## Calculated density, Poisson's ratio, maximum atomic spin moment and shear modulus of crystals that contain cobalt

Using the unnamed code at the PBEsol level, we obtain the density, Poisson's ratio, maximum atomic spin moment and shear modulus for 10 crystals that contain cobalt. The table below summarizes them.

| crystal | density (g/cm³) | Poisson's ratio | max. spin moment of an atom (μB) | shear modulus (GPa) |
|---|---|---|---|---|
| Co2B (antifluorite) | 7.80 | 0.388 | 0.7 | 64 |
| CrGaCo2 (Heusler) | 8.86 | 0.336 | 1.4 | 84 |
| Hf3VCo4 (Im-3m) | 11.87 | 0.327 | 1.5 | 68 |
| CoPt3 (Cu3Au type) | 19.04 | 0.325 | 1.9 | 105 |
| AlCoNiIr (Pmmm) | 11.67 | 0.320 | 1.1 | 89 |
| Co2Ni4Pt3 (C2/m) | 14.30 | 0.308 | 1.9 | 108 |
| ZnFe2Co4Si (P4/mmm) | 8.44 | 0.304 | 2.8 | 103 |
| FeCo8 (I4/mmm) | 9.25 | 0.302 | 2.6 | 109 |
| CoPt (P4/mmm) | 16.29 | 0.285 | 1.9 | 126 |
| Ti2Co3Pt3 (R-3m) | 13.51 | 0.271 | 1.1 | 129 |

The shear modulus and the Poisson's ratio largely run against each other: where the shear modulus is higher, the Poisson's ratio is usually lower. CrGaCo2 and Hf3VCo4 depart from the trend. With a shear modulus of 84 GPa, CrGaCo2 exceeds Hf3VCo4 (68 GPa), yet the Poisson's ratio of CrGaCo2, 0.336, is higher than that of Hf3VCo4, 0.327. Among these crystals, Ti2Co3Pt3 has the highest shear modulus, 129 GPa, and Co2B the lowest, 64 GPa.